For 8 crystals of four elements, the density, volume per atom and band gap were calculated with r2SCAN, using VASP, and are listed below.

\begin{tabular}{lrrrr}
\hline
crystal & structure & density (g/cm³) & volume per atom (Å³) & band gap (eV) \\
\hline
CdHg3Te2S2 & Cmm2 & 7.03 & 30.53 & 0.00 \\
CdCu2GeS4 & I-42m & 4.62 & 19.79 & 0.77 \\
NaAuC2N2 & R-3 & 4.36 & 17.28 & 1.78 \\
Fe3Ni2AgPt6 & C2/m & 15.36 & 14.09 & 0.00 \\
KHf2AlO6 & P4/mmm & 6.59 & 13.07 & 0.56 \\
Sr2RuSnO6 & Fm-3m & 6.33 & 12.87 & 0.00 \\
Al5Ni3CuIr & P4mm & 7.64 & 12.32 & 0.00 \\
ZrSiGe2O8 & Pm & 5.54 & 9.81 & 2.11 \\
\hline
\end{tabular}

Ordering the crystals by density shows that the band gap is generally smaller where the density is higher. The tendency does not hold for KHf2AlO6 compared with Sr2RuSnO6. Although the density of KHf2AlO6 is higher, at 6.59 g/cm³ against 6.33 g/cm³, its band gap of 0.56 eV is larger than the 0.00 eV of Sr2RuSnO6. Some of these crystals exist only on paper. Calculations like these do not show which of them can be made.